The band gap and formation energy shown here for 9 crystals that contain caesium were obtained by calculation, with r2SCAN as the method and VASP as the program.

| crystal | structure | band gap (eV) | formation energy (eV/atom) |
|---|---|---|---|
| CsBi2 | cubic Laves | 0.0 | -0.3452 |
| Cs3RbAu7Sn2 | R3m | 0.0 | -0.4188 |
| Cs2SiI5Br | I4mm | 0.6 | -1.1745 |
| Cs3P2Br9 | P-3m1 | 1.9 | -1.2457 |
| CsRbPdBrCl5 | Imm2 | 1.2 | -1.4034 |
| Cs3Sr2PbCl9 | P-3m1 | 5.0 | -2.3173 |
| Cs2HfCl6 | Fm-3m | 4.7 | -2.3390 |
| CsCaBr3 | cubic perovskite | 5.2 | -2.3657 |
| CsNbO3 | cubic perovskite | 1.7 | -2.5244 |

The formation energy and the band gap tend to run against each other. Where the formation energy is higher, the band gap is mostly smaller. The tendency does not always hold. For Cs3Sr2PbCl9 the formation energy is -2.3173 eV/atom, for CsNbO3 it is -2.5244 eV/atom. The band gap of Cs3Sr2PbCl9 is 5.0 eV, which is larger than the 1.7 eV of CsNbO3. No crystal in the table exceeds CsBi2 in formation energy, which reaches -0.3452 eV/atom there, and none falls below CsNbO3, at -2.5244 eV/atom. Whether all of these crystals can be made is not something such calculations reveal. Some of them exist only on paper.